Below we give the work function and density of states near the Fermi level for 11 films that contain ruthenium, as calculated with vdW-DF-cx in SIESTA. Before computing these values, we optimize the structures with PBEsol.

| crystal | crystal structure | film | work function (eV) | DOS within 0.2 eV of the Fermi level (states/eV per atom) |
|---|---|---|---|---|
| CuRu3(111) | Cu3Au type | 8.6 Å | 4.983 | 1.721 |
| Al6Rh5Ru5Si4(110) | – | 10 Å, Si at the surface | 4.928 | 0.446 |
| Fe3Ni5Ru2(110) | – | 9 Å, Ru at the surface | 4.828 | 1.486 |
| Al6Rh5Ru5Ge4(110) | – | 10 Å, Ge at the surface | 4.750 | 0.458 |
| CoRuSi2(110) | P4/mmm | 8.1 Å | 4.740 | 0.392 |
| Al2RhRu(110) | – | 10 Å, Al at the surface | 4.694 | 0.580 |
| Al2NiRu(110) | P4/mmm | 4.2 Å | 4.680 | 0.840 |
| Ti4Al6Rh5Ru5(110) | – | 10 Å, Ti at the surface | 4.498 | 0.652 |
| LaRu2P2(101) | I4/mmm | 3.8 Å | 4.259 | 1.013 |
| CoNiRu(11-20) | P3m1 | 6.4 Å | 4.243 | 1.482 |
| Al4RuMo(010) | Cmmm | 8.5 Å | 3.673 | 0.275 |

The table spans density of states near the Fermi level values between 0.275 states/eV per atom, for Al4RuMo(010), and 1.721 states/eV per atom, for CuRu3(111). In this set, the density of states near the Fermi level does not follow the work function in any evident way. We split the table into the 6 crystals that contain aluminium and the others. Their mean density of states near the Fermi level is 0.542 states/eV per atom and 1.219 states/eV per atom, respectively.